Density, volume per atom and maximum zone-centre phonon frequency without LO shift calculated for crystals that contain carbon

Calculations with MEAM in LAMMPS provided the density, volume per atom and maximum zone-centre phonon frequency without LO shift of the 6 crystals that contain carbon listed here.

| crystal | density (g/cm³) | volume per atom (Å³) | max. phonon at Γ, no LO shift (cm⁻¹) |
|---|---|---|---|
| SiC (zinc blende) | 3.214 | 10.357 | 1140 |
| SiC (P6_3mc) | 3.216 | 10.353 | 1205 |
| SiC (R3m) | 3.216 | 10.352 | 1202 |
| SiC (wurtzite) | 3.217 | 10.349 | 1250 |
| TiC (rock salt) | 4.606 | 10.794 | 695 |
| NbC (rock salt) | 7.350 | 11.852 | 530 |

The volume per atom ranges from 10.349 Å³ for SiC (wurtzite) to 11.852 Å³ for NbC. In general, the maximum zone-centre phonon frequency without LO shift is lower where the volume per atom is larger. The tendency fails for SiC (P6_3mc) and SiC (R3m). Although SiC (P6_3mc) has the larger volume per atom, 10.353 Å³ against 10.352 Å³, its maximum zone-centre phonon frequency without LO shift of 1205 cm⁻¹ is higher than the 1202 cm⁻¹ of SiC (R3m).